Crystals that contain manganese compared by maximum atomic spin moment and formation energy

The table below lists the maximum atomic spin moment and formation energy of 13 crystals that contain manganese, all calculated with PBE in VASP.

<table>
<tr><th>crystal</th><th>max. spin moment of an atom (μB)</th><th>formation energy (eV/atom)</th></tr>
<tr><td>MnGeO3 (R3c)</td><td>4.39</td><td>-1.464</td></tr>
<tr><td>Mn2CoNi (P2/m)</td><td>2.08</td><td>0.135</td></tr>
<tr><td>MnIrSi (Pnma)</td><td>3.38</td><td>-0.540</td></tr>
<tr><td>V2Mn3Ga6 (Pmmn)</td><td>2.93</td><td>-0.080</td></tr>
<tr><td>Y6Mn7Al16 (I4/mmm)</td><td>2.98</td><td>-0.333</td></tr>
<tr><td>Zr2Mn4Si5 (Ibam)</td><td>1.97</td><td>-0.590</td></tr>
<tr><td>VMnGaCo (P-43m)</td><td>0.69</td><td>-0.297</td></tr>
<tr><td>LuMn4Al8 (I4/mmm)</td><td>1.72</td><td>-0.343</td></tr>
<tr><td>Sc2MnBiO6 (R3)</td><td>3.66</td><td>-2.391</td></tr>
<tr><td>Ta6Mn4Al5 (P4_2/mnm)</td><td>2.00</td><td>-0.107</td></tr>
<tr><td>Mn3Co4Ge4 (Immm)</td><td>3.58</td><td>-0.092</td></tr>
<tr><td>MnNi2Pt (C2/m)</td><td>3.42</td><td>-0.119</td></tr>
<tr><td>MnNiGe (Pnma)</td><td>3.02</td><td>-0.243</td></tr>
</table>

The largest maximum atomic spin moment in the table belongs to MnGeO3, at 4.39 μB, and the smallest to VMnGaCo, at 0.69 μB. The formation energy and the maximum atomic spin moment show no obvious connection across these crystals. Of the crystals in the table, 3 contain germanium. Their maximum atomic spin moment averages 3.66 μB, against 2.48 μB for the others.